Below are density and minimum direct gap for 10 crystals that contain germanium. They come from calculations with PBE, carried out in VASP 6.6.1.

| crystal | structure | density (g/cm³) | minimum direct gap (eV) |
|---|---|---|---|
| GeSnSb4Te8 | P1 | 5.8 | 0.208 |
| Si3Ge | Pmn2_1 | 3.1 | 0.452 |
| GePbB12 | P4/mmm | 4.6 | 0.497 |
| Si7GeSn2 | Cm | 3.6 | 0.533 |
| Si4GePbN8 | R3m | 6.0 | 0.984 |
| Si4Ge | R3m | 2.9 | 1.198 |
| MgZnGe4O10 | Amm2 | 5.0 | 1.849 |
| ZrHfTiGeO8 | I-4 | 6.7 | 3.425 |
| Zr6TiGeO16 | C2 | 5.7 | 3.594 |
| Mg2TiGeO6 | Cc | 3.5 | 3.631 |

ZrHfTiGeO8 has the highest density here, at 6.7 g/cm³, and Si4Ge the lowest, at 2.9 g/cm³. Across these crystals, the density does not follow the minimum direct gap in any obvious way. Zr6TiGeO16 and Mg2TiGeO6 have nearly the same minimum direct gap (3.594 eV and 3.631 eV), but their densities differ clearly, 5.7 g/cm³ against 3.5 g/cm³. Averaged over the 4 crystals that contain silicon, the density is 3.9 g/cm³. For the rest it is 5.2 g/cm³.